**Results for films with (010) faces: surface energy, density of states near the Fermi level and work function**

For each of 8 films with (010) faces, the table gives surface energy, density of states near the Fermi level and work function. Values are results of PBEsol calculations carried out with GPAW 26.7.0.

| crystal | crystal structure | film | surface energy (J/m²) | DOS within 0.2 eV of the Fermi level (states/eV per atom) | work function (eV) |
|---|---|---|---|---|---|
| PdIrSi2(010) | Pmn2_1 | 10.8 Å | 2.42 | 0.550 | 5.0 |
| TaW2Mo(010) | Cmm2 | 9.0 Å | 3.23 | 0.702 | 4.8 |
| NbWMo2(010) | Cmmm | 6.7 Å | 3.19 | 0.997 | 4.8 |
| AgAu(010) | Pmmn | 10.1 Å | 1.14 | 0.275 | 4.7 |
| TaNbCS(010) | Imm2 | 9.5 Å | 2.63 | 0.531 | 4.6 |
| PtGe2(010) | Pnnm | 15.5 Å | 1.30 | 0.442 | 4.6 |
| HfTi3N2(010) | Amm2 | 3.5 Å | 2.41 | 0.811 | 3.8 |
| Zr2Ti2NbN5(010) | Immm | 8.8 Å | 1.49 | 0.398 | 2.6 |

Crystals with a higher density of states near the Fermi level tend to have a higher surface energy as well, though not in every case. The tendency does not hold for HfTi3N2(010) compared with TaNbCS(010). With a higher density of states near the Fermi level (0.811 states/eV per atom, against 0.531 states/eV per atom for TaNbCS(010)), HfTi3N2(010) has a lower surface energy, 2.41 J/m² against 2.63 J/m². The density of states near the Fermi level ranges from 0.275 states/eV per atom for AgAu(010) to 0.997 states/eV per atom for NbWMo2(010).